In this exercise we work with 10 crystals of three elements, whose maximum zone-centre phonon frequency without LO shift, mean nearest-neighbour distance and longitudinal speed of sound were computed at the PBE level in VASP.

| crystal | max. phonon at Γ, no LO shift (cm⁻¹) | mean nearest-neighbour distance (Å) | longitudinal speed of sound (km/s) |
|---|---|---|---|
| LaPd2Sn (P4/mmm) | 135 | 3.055 | 3.48 |
| CdAg2Pb (Pmm2) | 121 | 3.013 | 2.54 |
| Cs2SnBr6 (Fm-3m) | 196 | 2.951 | 1.81 |
| Na3Ag2Cl5 (C2/m) | 196 | 2.815 | 3.59 |
| Ga5As2P3 (R3m) | 361 | 2.407 | 5.44 |
| Al3AsP2 (Imm2) | 422 | 2.398 | 7.02 |
| ScIn3N4 (Pm-3m) | 471 | 2.334 | 6.42 |
| Hf5NbC6 (C2/m) | 694 | 2.294 | 6.54 |
| TaMoN2 (P6_3/mmc) | 614 | 2.205 | 7.40 |
| TaNbN (P3m1) | 534 | 2.173 | 5.95 |

- Maximum zone-centre phonon frequency without LO shift and longitudinal speed of sound tend to move together here, a higher maximum zone-centre phonon frequency without LO shift mostly coming with a higher longitudinal speed of sound.
- Compare TaNbN with Al3AsP2. With 534 cm⁻¹ against 422 cm⁻¹, TaNbN has the higher maximum zone-centre phonon frequency without LO shift, and still its longitudinal speed of sound is lower: 5.95 km/s against 7.02 km/s.
- At the top of the range stands TaMoN2, with a longitudinal speed of sound of 7.40 km/s. At the bottom stands Cs2SnBr6, with 1.81 km/s.
- If only the 3 crystals that contain nitrogen are taken, the mean longitudinal speed of sound is 6.59 km/s. Without them it is 4.35 km/s.